**Properties of crystals that contain zinc: Fermi velocity and density of states near the Fermi level**

The following entries cover 13 crystals that contain zinc. Their Fermi velocity and density of states near the Fermi level are calculated values, obtained with r2SCAN+rVV10 in VASP 6.6.1. Before these calculations, the structures were relaxed with PBEsol. Mean atomic masses are derived from the formulae, not from the calculations.

```
crystal            mean Fermi velocity (×10⁵ m/s)  DOS within 0.2 eV of the Fermi level (states/eV per atom)  mean atomic mass (u)
ZnCo2C (Heusler)                             1.72                                                      0.609                  48.8
ZnCuO2 (P3m1)                                2.26                                                      0.631                  40.2
ZnCo2Ge (Heusler)                            2.60                                                      0.591                  64.0
ZnCoTe2 (R3m)                                3.27                                                      0.463                  94.9
VZn2Au (P4/mmm)                              4.27                                                      0.534                  94.7
ZnNiTe2 (R3m)                                4.72                                                      0.748                  94.8
Zn2CoAu (P4/mmm)                             5.73                                                      0.436                  96.7
ZnTe (rock salt)                             6.46                                                      0.421                  96.5
ZnAu (R-3m)                                 11.47                                                      0.290                 131.2
ZnCu (R-3m)                                 12.10                                                      0.259                  64.5
ZnAg (R-3m)                                 13.19                                                      0.255                  86.6
ZnCu (CsCl type)                            14.06                                                      0.235                  64.5
Zn2AgAu (Heusler)                           14.97                                                      0.224                 108.9
```

Crystals with a higher density of states near the Fermi level tend to have a lower Fermi velocity, although the relation is not strict. One exception is ZnNiTe2: its density of states near the Fermi level of 0.748 states/eV per atom is higher than the 0.591 states/eV per atom of ZnCo2Ge, but its Fermi velocity, 4.72 ×10⁵ m/s, is higher than that of ZnCo2Ge, 2.60 ×10⁵ m/s. Descending a group in one element gives the series ZnCu (R-3m) 0.259 states/eV per atom, ZnAg 0.255 states/eV per atom, ZnAu 0.290 states/eV per atom, yet the density of states near the Fermi level follows no single direction.